Worked example: gap between filled and empty levels and change in volume per atom of point defects in crystals that contain carbon

The table lists the gap between filled and empty levels and change in volume per atom of 7 point defects in crystals that contain carbon. All values were calculated with r2SCAN in the unnamed plane-wave code.

| crystal | crystal structure | defect | gap between filled and empty levels (eV) | change in volume (%) |
|---|---|---|---|---|
| Hf2CN4 | P-3m1 | Zr-doped, cell of 28 atoms | 2.73 | 0.274 |
| Si3C5 | P-43m | Al-doped, cell of 64 atoms | 0.00 | 2.536 |
| SiC | P6_3mc | 12.5% O | 0.16 | 0.527 |
| HfSiC2 | P6_3mc | Al-doped, +0.8% biaxial strain in the (0001) plane, cell of 32 atoms | 0.00 | 0.345 |
| Nb3VC2 | P3m1 | 12.5% N | 0.00 | -0.498 |
| ZrSiC2 | R3m | Ga-doped, cell of 28 atoms | 0.00 | 1.229 |
| CN | Pnnm | Ga-doped, cell of 64 atoms | 0.13 | 3.444 |

Ga-doped CN has the largest change in volume per atom in the table, 3.444 %. The smallest change in volume per atom belongs to Nb3VC2 with 12.5% N, with -0.498 %. There is no clear connection between the change in volume per atom and the gap between filled and empty levels in these data.